All surface energy and mean nearest-neighbour distance values in the following table come from PET-OMAD-S calculations in UPET 0.3.1. The table covers 6 films with (0001) faces.

| crystal | crystal structure | film | surface energy (J/m²) | mean nearest-neighbour distance (Å) |
|---|---|---|---|---|
| Ru3W(0001) | P6_3/mmc | 4.3 Å | 2.61 | 2.507 |
| TaSi2(0001) | P6_222 | 6.6 Å | 2.28 | 2.561 |
| TaSiGe(0001) | P3_212 | 8.9 Å | 1.98 | 2.591 |
| Ti3Ag(0001) | P6_3/mmc | 4.8 Å | 1.75 | 2.706 |
| Pd(0001) | hcp | 9.3 Å | 1.46 | 2.719 |
| Nb3Te4(0001) | P6_3/m | 3.7 Å | 0.63 | 2.713 |

On the whole, surface energy falls as mean nearest-neighbour distance rises in this table, though not in every case. Not every pair fits. The surface energy of Pd(0001) is higher than that of Nb3Te4(0001) (1.46 J/m² against 0.63 J/m²), although the mean nearest-neighbour distance of Pd(0001) is larger (2.719 Å against 2.713 Å). The mean nearest-neighbour distance ranges from 2.507 Å for Ru3W(0001) up to 2.719 Å for Pd(0001). With mean nearest-neighbour distance values of 2.706 Å and 2.713 Å, Ti3Ag(0001) and Nb3Te4(0001) are hard to tell apart by mean nearest-neighbour distance. Their surface energy separates them clearly, 1.75 J/m² against 0.63 J/m².